Crystals that contain cadmium: Young's modulus and formation energy

For each of 12 crystals that contain cadmium, the table shows the Young's modulus and formation energy. These are calculated values (SevenNet-l3i5, SevenNet 0.13.0).

```
crystal            Young's modulus (GPa)  formation energy (eV/atom)
Mg8ZnCdO10 (R-3m)                 211.44                      -2.376
Mg4ZnCd2O7 (Cm)                   174.49                      -1.955
CdO (rock salt)                   113.19                      -1.020
ZnCdRh4O8 (F-43m)                  82.75                      -0.846
Zn3Cd2Se2S3 (R3m)                  49.56                      -0.695
CdPtCl6 (R-3)                      30.35                      -0.648
Cd4PbS5 (C2/m)                     70.10                      -0.511
Mg3CdCo2Te6 (Pm)                   23.71                      -0.365
Cd2AuPtPb2 (F222)                  30.47                      -0.165
CdAuP3 (C2/m)                      37.61                      -0.097
MgCdPb2Sb4 (I-4)                   18.67                      -0.034
Cd3Ni3Au2 (Pmmm)                   85.83                       0.001
```

The formation energy is highest for Cd3Ni3Au2 (0.001 eV/atom) and lowest for Mg8ZnCdO10 (-2.376 eV/atom). Where the Young's modulus is higher, the formation energy is usually lower. Cd3Ni3Au2 and CdPtCl6 are an exception. Cd3Ni3Au2 has a higher Young's modulus than CdPtCl6 (85.83 GPa and 30.35 GPa), but a higher formation energy (0.001 eV/atom and -0.648 eV/atom). Crystals that contain oxygen (4 of them) average -1.549 eV/atom in formation energy, against -0.314 eV/atom for the remainder.